Films with (10-10) faces and their calculated electron affinity, minimum direct gap and surface energy

For 8 films with (10-10) faces, we calculated the electron affinity, minimum direct gap and surface energy with LDA, using VASP, and collect the results in the following table.

| crystal | crystal structure | film | electron affinity (eV) | minimum direct gap (eV) | surface energy (J/m²) |
|---|---|---|---|---|---|
| AlInS3(10-10) | P6_3/mmc | 13.5 Å | 4.96 | 0.764 | 0.52 |
| ZnS(10-10) | P6_3mc | 10.8 Å | 4.29 | 0.987 | 1.02 |
| InP(10-10) | wurtzite | 10.7 Å | 4.29 | 1.001 | 0.68 |
| AlAs(10-10) | wurtzite | 6.9 Å | 4.07 | 1.690 | 0.78 |
| AlP(10-10) | wurtzite | 10.0 Å | 4.14 | 1.834 | 0.95 |
| GeS2(10-10) | P3_221 | 11.5 Å | 4.49 | 1.859 | 0.07 |
| AlN(10-10) | wurtzite | 5.4 Å | 3.36 | 2.672 | 2.34 |
| K2BrCl(10-10) | R-3m | 5.1 Å | 1.89 | 3.769 | 0.29 |

Of all entries, K2BrCl(10-10) shows the largest minimum direct gap, at 3.769 eV, while AlInS3(10-10) shows the smallest minimum direct gap, at 0.764 eV. In most cases, a larger minimum direct gap goes together with a smaller electron affinity. GeS2(10-10) is an exception to this trend: its minimum direct gap is larger than that of AlAs(10-10) (1.859 eV against 1.690 eV), yet its electron affinity is larger (4.49 eV against 4.07 eV).